I ran r2SCAN+D3(BJ) calculations in VASP 6.6.1 for 8 crystals that contain molybdenum, and the table gives the effective hole mass, mean nearest-neighbour distance and band gap that came out of them. Unlike the other columns, the mean atomic mass follows from the formula alone.

```
crystal           hole mass (mₑ)  mean atomic mass (u)  mean nearest-neighbour distance (Å)  band gap (eV)
WMo3S8 (Pmm2)               0.71                 60.68                               2.4001          0.990
W2MoSeS5 (Cm)               0.70                 78.10                               2.4131          1.092
Mo2Se3S (Pmn2_1)            0.86                 76.81                               2.4630          0.927
WMoSe3S (Pm)                0.85                 91.46                               2.4648          0.971
Mo4Se7S (Pm)                0.89                 80.72                               2.4943          0.933
W3MoTe2Se6 (Pm)             1.00                114.71                               2.5592          0.879
MoTeSe (P6_3mc)             1.06                100.84                               2.5973          0.788
WMoTe4 (Cm)                 1.34                131.70                               2.7194          0.967
```

On the whole, the band gap is smaller where the effective hole mass is larger, though not in every case. The tendency does not hold for WMoTe4 and Mo2Se3S. The effective hole mass of WMoTe4 is 1.34 mₑ and that of Mo2Se3S is 0.86 mₑ, but the band gap of WMoTe4, 0.967 eV, is larger than the 0.927 eV of Mo2Se3S.

The band gap ranges from 0.788 eV for MoTeSe to 1.092 eV for W2MoSeS5. If I take the 5 crystals that contain sulfur, their band gaps average 0.983 eV. For the rest of the table the average is 0.878 eV.